For 11 crystals that contain zirconium we calculated the Fermi velocity and density of states near the Fermi level with PW91, using GPAW. The results are collected in the table below. The structures used here were first relaxed with PBEsol. The tabulated values were then calculated on those fixed structures. The mean atomic mass follows from the formula, so it does not depend on the method used.

| crystal | structure | mean atomic mass (u) | mean Fermi velocity (×10⁵ m/s) | DOS within 0.2 eV of the Fermi level (states/eV per atom) |
|---|---|---|---|---|
| ZrCu | CsCl type | 77.39 | 3.1 | 1.32 |
| ZrRuN2 | P4/mmm | 55.08 | 3.3 | 0.72 |
| ZrAg | P4/nmm | 99.55 | 4.8 | 0.56 |
| ZrMoN2 | P-3m1 | 53.80 | 3.6 | 0.32 |
| ZrHf | WC type | 134.86 | 3.3 | 0.90 |
| ZrCrN2 | P4/mmm | 42.81 | 5.8 | 0.35 |
| ZrMoN2 | P4/mmm | 53.80 | 5.1 | 0.64 |
| ZrC | rock salt | 51.62 | 5.6 | 0.15 |
| ZrCu | P4/nmm | 77.39 | 4.7 | 0.59 |
| ZrS | P4/nmm | 61.64 | 5.3 | 0.63 |
| ZrWC2 | P-6m2 | 74.77 | 3.1 | 0.64 |

Sorting by density of states near the Fermi level and by Fermi velocity gives broadly opposite orders, since crystals with a higher density of states near the Fermi level tend to have a lower Fermi velocity. A counterexample: ZrS (density of states near the Fermi level 0.63 states/eV per atom, Fermi velocity 5.3 ×10⁵ m/s) and ZrMoN2 (P-3m1) (density of states near the Fermi level 0.32 states/eV per atom, Fermi velocity 3.6 ×10⁵ m/s). The density of states near the Fermi level of ZrS is higher, yet its Fermi velocity is higher.